We calculated maximum atomic spin moment and gap between filled and empty levels for 12 point defects in crystals that contain oxygen with TM, running VASP 6.6.1. The values follow. Before these calculations, all structures had been relaxed with HSE06.

| crystal | crystal structure | defect | max. spin moment of an atom (μB) | gap between filled and empty levels (eV) |
|---|---|---|---|---|
| SiO2 | P4_12_12 | H-doped, cell of 48 atoms | 0.3 | 1.78 |
| Si2N2O | Cmc2_1 | 8.33% Sb | 0.3 | 0.94 |
| MgAl2O4 | Cmcm | Ni-doped, cell of 70 atoms | 0.8 | 0.89 |
| BaLa2PdO5 | P4/mbm | Cl-doped, cell of 36 atoms | 0.6 | 0.80 |
| Ba2LaTaO6 | R-3 | N-doped, cell of 30 atoms | 0.5 | 0.75 |
| Y2Si2O7 | C2/m | B-doped, cell of 33 atoms | 0.6 | 0.69 |
| ZrO2 | P4_2/nmc | Au-doped, cell of 48 atoms | 0.4 | 0.63 |
| LiNbO3 | R3c | In-doped, cell of 40 atoms | 0.4 | 0.45 |
| PbTiO3 | P2_1/m | Bi-doped, cell of 30 atoms | 0.3 | 0.44 |
| ZrSiO4 | I4_1/amd | H-doped, cell of 36 atoms | 0.3 | 0.38 |
| NbAlO4 | C2/m | Sn-doped, cell of 36 atoms | 0.6 | 0.35 |
| Y2O3 | C2/m | Sn-doped, cell of 30 atoms | 0.3 | 0.21 |

No clear link between gap between filled and empty levels and maximum atomic spin moment appears here. The gap between filled and empty levels averages 0.95 eV among the 4 crystals that contain silicon and 0.57 eV among the rest.